### Computed ionisation energy, electron affinity and surface energy for films with (100) faces

The values in this table come from PBEsol calculations in the unnamed code and cover the ionisation energy, electron affinity and surface energy of 9 films with (100) faces.

```
crystal          crystal structure    film  ionisation energy (eV)  electron affinity (eV)  surface energy (J/m²)
Sr3SiO(100)                   Pnma   7.1 Å                     2.0                    1.81                   0.59
Ca4Bi2O(100)                I4/mmm   9.4 Å                     3.1                    2.82                   0.86
Si2GeC(100)                 Pmn2_1   8.5 Å                     4.8                    4.50                   1.20
Cd4HgTe4Se(100)               Imm2   6.8 Å                     5.3                    3.94                   0.27
Ag2SiSe3(100)               Cmc2_1  18.0 Å                     5.3                    4.37                   0.11
TaZn2N3(100)                Cmc2_1   4.9 Å                     5.6                    3.64                   1.12
SrBiIO2(100)                  Cmcm   8.8 Å                     5.7                    4.52                   0.92
CdAg2SiS4(100)               I-42m  11.0 Å                     6.2                    5.01                   0.68
ThHfSi2O8(100)               I-4m2  10.3 Å                     7.0                    2.83                   0.80
```

The surface energy ranges from 0.11 J/m² for Ag2SiSe3(100) to 1.20 J/m² for Si2GeC(100). Sorting by electron affinity leaves the surface energy without a recognizable pattern.